### Data for crystals of space group P-3m1 that contain nitrogen: band gap, density and volume per atom

Listed here are the band gap, density and volume per atom of 13 crystals of space group P-3m1 that contain nitrogen, each value calculated with revTPSS in VASP 6.6.1.

| crystal | band gap (eV) | density (g/cm³) | volume per atom (Å³) |
|---|---|---|---|
| NbMoN2 | 0.0 | 8.58 | 10.5 |
| TaWN2 | 0.0 | 15.64 | 10.4 |
| VMoN2 | 0.0 | 7.79 | 9.3 |
| TiMoN2 | 0.0 | 7.27 | 9.8 |
| TaNbN2 | 0.0 | 11.63 | 10.8 |
| Zr2NbCN2 | 0.0 | 7.37 | 11.8 |
| AlMoN2 | 0.0 | 6.78 | 9.2 |
| Sc2AlN3 | 0.4 | 4.20 | 10.5 |
| SrZn2N2 | 0.4 | 6.08 | 13.5 |
| CaZn2N2 | 0.6 | 5.39 | 12.3 |
| Sc2GaN3 | 0.8 | 5.15 | 10.8 |
| YInN2 | 0.8 | 7.02 | 13.7 |
| Sc2InN3 | 1.0 | 5.72 | 11.9 |

In most pairs of crystals, the one with the larger volume per atom also has the larger band gap. One deviation concerns Zr2NbCN2 and Sc2AlN3: with 11.8 Å³ against 10.5 Å³, Zr2NbCN2 has the larger volume per atom, yet its band gap, 0.0 eV, is smaller than the 0.4 eV of Sc2AlN3. Compared with Sc2GaN3, SrZn2N2 is also out of line. Its volume per atom is larger (13.5 Å³ against 10.8 Å³), whereas its band gap is smaller (0.4 eV against 0.8 eV). The crystals Zr2NbCN2 and Sc2InN3 have nearly the same volume per atom (11.8 Å³ and 11.9 Å³), but their band gap differs clearly: 0.0 eV against 1.0 eV. Averaged over the 4 crystals that contain molybdenum, the volume per atom is 9.7 Å³. For the rest it is 11.7 Å³.